The values of electron affinity, ionisation energy and band gap below were calculated, not measured. They cover 7 films that contain cadmium and were obtained with HSE06@PBE in GPAW. The geometries used here were relaxed with PBE first.

| crystal | crystal structure | film | electron affinity (eV) | ionisation energy (eV) | band gap (eV) |
|---|---|---|---|---|---|
| Zn3CdHg2Se6(010) | Cm | 6.3 Å | 4.2 | 6.3 | 2.061 |
| ZnCd4Te5(100) | Imm2 | 4.6 Å | 3.2 | 5.9 | 2.685 |
| CdZnS2(11-20) | P3m1 | 6.0 Å | 3.7 | 6.9 | 3.201 |
| Cd3Te2Se(11-20) | P3m1 | 6.9 Å | 3.8 | 5.9 | 2.075 |
| BeCd2Se2S(010) | Imm2 | 18.4 Å | 3.9 | 6.0 | 2.047 |
| Cd4Se3S(010) | Cm | 4.3 Å | 3.6 | 6.6 | 2.975 |
| ZnCdO2(010) | Pmc2_1 | 18.2 Å | 5.4 | 6.9 | 1.474 |

Crystals with a larger electron affinity mostly have a smaller band gap. CdZnS2(11-20) and ZnCd4Te5(100) go against the tendency. The electron affinity is larger for CdZnS2(11-20), at 3.7 eV against 3.2 eV. Its band gap is still larger, at 3.201 eV against 2.685 eV. The mean band gap is 2.741 eV among the 3 crystals that contain sulfur. It is 2.074 eV among the others. For the band gap, ZnCdO2(010) marks the low end of the table and CdZnS2(11-20) the high end.